### Table of density of states near the Fermi level and maximum atomic spin moment for point defects in crystals that contain niobium

For 10 point defects in crystals that contain niobium, the density of states near the Fermi level and maximum atomic spin moment were calculated with PBEsol, using VASP 6.6.1, and are collected in the table below.

| crystal | crystal structure | defect | DOS within 0.4 eV of the Fermi level (states/eV per atom) | max. spin moment of an atom (μB) |
|---|---|---|---|---|
| Ti2NbAlCo8 | Pmm2 | Cu-doped, cell of 24 atoms | 1.30 | 0.0 |
| NbCo2Ni | P4/mmm | 12.5% Zr | 0.76 | 0.4 |
| NbV3O8 | Pmm2 | 12.5% N | 0.35 | 0.6 |
| NbVIr2O8 | Pmmm | N-doped, cell of 24 atoms | 0.45 | 0.8 |
| TiNbCN | R3m | Mn-doped, cell of 28 atoms | 0.40 | 0.9 |
| NbMnSi | P-62m | 11.1% Ga | 0.77 | 1.1 |
| Sr2NbRuO6 | I4/m | Sr vacancy, cell of 29 atoms | 0.31 | 1.2 |
| Nb4VS8 | P6_3/mmc | S interstitial, cell of 27 atoms | 0.27 | 1.6 |
| TaNbC2 | C2/m | Cr-doped, cell of 32 atoms | 0.35 | 1.8 |
| NbCrO4 | I-4m2 | 5% N | 0.29 | 2.6 |

- As a tendency, a higher density of states near the Fermi level goes with a smaller maximum atomic spin moment. A few crystals may depart from it.
- The trend does not hold for NbMnSi with 11.1% Ga and NbV3O8 with 12.5% N. Although NbMnSi with 11.1% Ga has the higher density of states near the Fermi level, 0.77 states/eV per atom compared with 0.35 states/eV per atom, its maximum atomic spin moment of 1.1 μB is larger than that of NbV3O8 with 12.5% N, 0.6 μB.
- No crystal in the table has a maximum atomic spin moment above that of NbCrO4 with 5% N, which is 2.6 μB, and none has one below that of Cu-doped Ti2NbAlCo8, which is 0.0 μB.